For this exercise I calculated the volume per atom and density of 11 crystals that contain niobium with PBE, running Quantum ESPRESSO 7.5, and collected the results in the table below. I did not calculate the mean atomic mass. It comes directly from the chemical formula. Measured volumes are usually slightly smaller than those from PBE, and measured densities correspondingly slightly higher.

\begin{tabular}{lrrrr}
\hline
crystal & structure & mean atomic mass (u) & volume per atom (Å³) & density (g/cm³) \\
\hline
TaNbSe8 & P422 & 90.6 & 23.26 & 6.47 \\
CsLiNb2Se6 & R32 & 79.9 & 25.39 & 5.23 \\
ZrTa2NbN4 & Cmmm & 75.3 & 11.06 & 11.30 \\
NbAlCoRu & P4mm & 70.0 & 14.04 & 8.28 \\
TiNbCo2 & P4/mmm & 64.7 & 13.50 & 7.95 \\
Hf3NbO8 & I-42m & 63.0 & 11.24 & 9.31 \\
Nb3VP4 & Pmm2 & 56.7 & 15.45 & 6.10 \\
Ti3Ta2Nb2N7 & R3m & 56.4 & 10.28 & 9.11 \\
NbMo2CN2 & P-6m2 & 54.1 & 10.49 & 8.57 \\
Nb4CN3 & Pmn2\_1 & 53.2 & 10.83 & 8.16 \\
LiNbWO6 & R3 & 42.2 & 12.12 & 5.78 \\
\hline
\end{tabular}

I see a tendency for volume per atom and density to move in opposite directions, with some exceptions. Among the exceptions I count TaNbSe8 and LiNbWO6. Here the crystal with the larger volume per atom, TaNbSe8 (23.26 Å³ against 12.12 Å³), has the higher density (6.47 g/cm³ against 5.78 g/cm³). The atoms of TaNbSe8 have a mean mass of 90.6 u, while those of LiNbWO6 have 42.2 u. This is why TaNbSe8 ends up denser than LiNbWO6 despite its larger volume per atom: density is mean atomic mass divided by volume per atom. Another pair that breaks the pattern is ZrTa2NbN4 and Ti3Ta2Nb2N7. Of the two, ZrTa2NbN4 has the larger volume per atom (11.06 Å³ against 10.28 Å³), but its density of 11.30 g/cm³ is higher than the 9.11 g/cm³ found for Ti3Ta2Nb2N7. ZrTa2NbN4 is denser than Ti3Ta2Nb2N7 even though its volume per atom is larger. The reason is that its atoms are heavier on average: 75.3 u against 56.4 u. Since density is the mean atomic mass divided by the volume per atom, this explains it fully. I split the table into the 4 crystals that contain nitrogen and the remaining ones. Their mean densities are 9.29 g/cm³ and 7.02 g/cm³. Of all entries, ZrTa2NbN4 has the highest density, at 11.30 g/cm³, and CsLiNb2Se6 the lowest, at 5.23 g/cm³.